Point defects in crystals that contain oxygen, calculated maximum atomic spin moment and gap between filled and empty levels

Calculated values (HSE06, VASP 6.6.1) of the maximum atomic spin moment and gap between filled and empty levels are tabulated for 8 point defects in crystals that contain oxygen. Prior to these calculations, all structures had been relaxed with r2SCAN.

```
crystal	crystal structure	defect	max. spin moment of an atom (μB)	gap between filled and empty levels (eV)
LiNbO3	R3c	Lu-doped, cell of 40 atoms	0.7	1.93
TaInO4	P2/c	6.25% P	0.3	1.71
WO3	P4/ncc	Au-doped, cell of 32 atoms	0.7	1.65
SiO2	P6_322	Fe-doped, cell of 36 atoms	3.6	1.16
Y2O3	P-3m1	3.7% As	0.3	0.46
Sc2O3	C2/m	Cd-doped, cell of 45 atoms	0.3	0.36
CO2	P4_12_12	Li interstitial, cell of 25 atoms	0.3	0.18
SrTiO3	I4/mcm	Y-doped, cell of 40 atoms	0.1	0.00
```

Lu-doped LiNbO3 has the largest gap between filled and empty levels (1.93 eV) and Y-doped SrTiO3 the smallest gap between filled and empty levels (0.00 eV). A tendency is seen for the gap between filled and empty levels to be larger in crystals whose maximum atomic spin moment is larger. An exception is Fe-doped SiO2: its maximum atomic spin moment is larger than that of TaInO4 with 6.25% P (3.6 μB against 0.3 μB), yet its gap between filled and empty levels is smaller (1.16 eV against 1.71 eV).